In this exercise we examine 15 crystals that contain zinc. The table reports their minimum direct gap and effective electron mass, each calculated with PBE as implemented in SIESTA. All structures entered the calculations in the form obtained from an earlier relaxation with PBEsol.

```json
[
  {"crystal": "ZnAl4SnO8", "structure": "C2/m", "minimum direct gap (eV)": 1.48, "electron mass (mₑ)": 0.61},
  {"crystal": "ScZnAlO4", "structure": "R3m", "minimum direct gap (eV)": 3.44, "electron mass (mₑ)": 0.40},
  {"crystal": "MgZnAl4O8", "structure": "F-43m", "minimum direct gap (eV)": 4.60, "electron mass (mₑ)": 0.36},
  {"crystal": "ScZn2Al3O8", "structure": "R-3m", "minimum direct gap (eV)": 3.77, "electron mass (mₑ)": 0.35},
  {"crystal": "Mg6ZnCdO8", "structure": "P4/mmm", "minimum direct gap (eV)": 3.27, "electron mass (mₑ)": 0.27},
  {"crystal": "ScZnInO4", "structure": "R3m", "minimum direct gap (eV)": 1.97, "electron mass (mₑ)": 0.27},
  {"crystal": "ZnSnO3", "structure": "C2/m", "minimum direct gap (eV)": 1.82, "electron mass (mₑ)": 0.25},
  {"crystal": "Zn3AlGaO6", "structure": "R3m", "minimum direct gap (eV)": 1.51, "electron mass (mₑ)": 0.24},
  {"crystal": "MgZn5O6", "structure": "P3m1", "minimum direct gap (eV)": 1.23, "electron mass (mₑ)": 0.20},
  {"crystal": "MgZn5O6", "structure": "R3", "minimum direct gap (eV)": 1.36, "electron mass (mₑ)": 0.20},
  {"crystal": "Mg2Zn3SeS4", "structure": "R3m", "minimum direct gap (eV)": 2.06, "electron mass (mₑ)": 0.19},
  {"crystal": "Zn3In2O6", "structure": "R3m", "minimum direct gap (eV)": 0.77, "electron mass (mₑ)": 0.16},
  {"crystal": "Mg2Zn2Te3S", "structure": "Pm", "minimum direct gap (eV)": 0.84, "electron mass (mₑ)": 0.15},
  {"crystal": "ZnCdGePbO6", "structure": "R3", "minimum direct gap (eV)": 0.72, "electron mass (mₑ)": 0.14},
  {"crystal": "Zn2In2CdO6", "structure": "R3m", "minimum direct gap (eV)": 0.33, "electron mass (mₑ)": 0.12}
]
```

Of the crystals in the table, MgZnAl4O8 has the largest minimum direct gap, at 4.60 eV, and Zn2In2CdO6 the smallest, at 0.33 eV. On the whole, crystals with a larger effective electron mass also have a larger minimum direct gap. The tendency does not hold in every case. Compare ZnAl4SnO8 and Mg6ZnCdO8: the former has the larger effective electron mass (0.61 mₑ against 0.27 mₑ), but its minimum direct gap is smaller (1.48 eV against 3.27 eV). The mean minimum direct gap is 2.96 eV among the 5 crystals that contain aluminium and 1.44 eV among the rest.